## Table of lattice parameter a and transverse speed of sound for crystals with the half-Heusler structure

The table lists lattice parameter a and transverse speed of sound for 18 crystals with the half-Heusler structure. All values are calculated with MACE-MPA-0 in MACE 0.3.16.

```
crystal  a (Å)  transverse speed of sound (km/s)
GdAuSn    6.79                              1.90
YPdBi     6.73                              1.87
DyPtBi    6.72                              1.70
LuPtBi    6.64                              1.55
LuAuSn    6.64                              1.92
ScAlAu    6.34                              1.74
InNiSb    6.30                              1.89
PtGeAs    6.11                              1.69
HfPtSi    6.09                              2.31
NiReBi    6.04                              1.01
LiZnAs    5.99                              2.67
IrMoSi    5.86                              2.76
RuMoSi    5.84                              3.18
VPtSi     5.79                              2.10
ZrCoP     5.69                              3.06
TiNiGe    5.67                              3.18
CoPtSi    5.62                              2.41
NiPtSi    5.53                              2.14
```

Despite close lattice parameter a values of 5.84 Å and 5.79 Å, RuMoSi and VPtSi differ clearly in transverse speed of sound: 3.18 km/s and 2.10 km/s. Transverse speed of sound tends to fall as lattice parameter a rises in this table.

GdAuSn and NiReBi go against this. GdAuSn has the larger lattice parameter a (6.79 Å against 6.04 Å) but a higher transverse speed of sound (1.90 km/s against 1.01 km/s). Averaged over the 4 crystals that contain bismuth, transverse speed of sound is 1.53 km/s. The remaining crystals average 2.35 km/s.